The change in volume per atom and distance to the site's neighbours of 15 point defects in crystals that contain silicon were computed with UPET, using PET-OMAD-S, and are shown in the following table.

```
crystal     crystal structure                                                               defect  change in volume (%)  mean distance to neighbours (Å)
Si4Ge9Sn3                P3m1                                                              8.33% B                  −1.9                            2.210
VCoSi            half-Heusler                                           Ga-doped, cell of 24 atoms                   0.8                            2.375
SiGe                       Cm                                            B-doped, cell of 24 atoms                  −3.8                            2.106
TiTaSi2                 P-6m2                                           Hf-doped, cell of 36 atoms                   0.6                            2.828
Si9Ge2C                  P3m1                                           Bi-doped, cell of 36 atoms                   1.9                            2.659
Si4Ge3Sn3                 R3m                                                              8.33% P                   0.0                            2.505
SiGe6                    C2/m                                                             16.7% Ga                   0.2                            2.421
Si3Ge4Sn                   Cm                                                             16.7% Ga                   0.6                            2.432
Nb5Si3               P6_3/mcm                                           Ga-doped, cell of 32 atoms                   0.4                            2.782
Si2Ge3C                  P3m1                                                             16.7% Al                  −0.2                            2.441
MoSiC2                 P6_3mc                                                              6.25% N                  −1.1                            1.917
Si2Ge3Sn                 P3m1                                           Ga-doped, cell of 24 atoms                   0.3                            2.441
W3MoSi7Ge                  Pm                                                             7.14% Al                   0.7                            2.648
SiC                      Imm2  N-doped, +2.25% biaxial strain in the (110) plane, cell of 32 atoms                  −0.3                            1.944
Ti2PtIrSi4                 Pm                    12.5% Hf, +1.5% biaxial strain in the (100) plane                   0.9                            2.834
```

The distance to the site's neighbours ranges from 1.917 Å for MoSiC2 with 6.25% N to 2.834 Å for Ti2PtIrSi4 with 12.5% Hf. On the whole, a larger distance to the site's neighbours goes together with a larger change in volume per atom in this table. Compare Si4Ge3Sn3 with 8.33% P with Ga-doped VCoSi. The distance to the site's neighbours of Si4Ge3Sn3 with 8.33% P is larger (2.505 Å against 2.375 Å), while its change in volume per atom is smaller (0.0 % against 0.8 %), contrary to the tendency.